Crystals of four elements and their degrees of spin polarisation near the Fermi level

The table holds 17 crystals of four elements. It lists their degrees of spin polarisation near the Fermi level. VASP 6.6.1 was used to compute these with PBEsol. Unlike the other values, the mean atomic mass is not computed. It comes from the formula alone.

\begin{tabular}{lrr}
\hline
crystal & degree of spin polarisation (\%) & mean atomic mass (u) \\
\hline
Sr2RuSnO6 (I4/m) & 99.6 & 49.1 \\
GdYPt2Sn2 (R3m) & 12.2 & 145.6 \\
CoNiPd2O4 (P2/m) & 47.7 & 49.3 \\
Ti2Si3Sn2C3 (P3m1) & 12.8 & 45.3 \\
MnFeNi5Pd (Pmm2) & 34.1 & 63.8 \\
Zr2FeBiTe2 (P-4m2) & 17.2 & 117.1 \\
Ca2TaRuO6 (P4/mmm) & 30.2 & 45.8 \\
RbV2SbO6 (I-42m) & 1.4 & 40.5 \\
HfNb2VN4 (P2/m) & 12.7 & 58.9 \\
BaSrCrO3 (Imm2) & 55.5 & 54.2 \\
FeCo2Ni4Ag (Pmm2) & 66.8 & 64.5 \\
Mn2Fe2Ni3Pt (Amm2) & 18.3 & 74.1 \\
SrEuTi2O6 (I-42m) & 87.0 & 43.1 \\
FeCo2Ni4Pt (P-4m2) & 61.5 & 75.4 \\
Mn3Ni2AgP3 (Amm2) & 33.6 & 53.7 \\
MgMn2GaNi4 (R-3m) & 35.2 & 54.8 \\
FeCoNiPt (P4/mmm) & 58.5 & 92.1 \\
\hline
\end{tabular}

In this table, the mean atomic mass and the degree of spin polarisation near the Fermi level show no clear relation.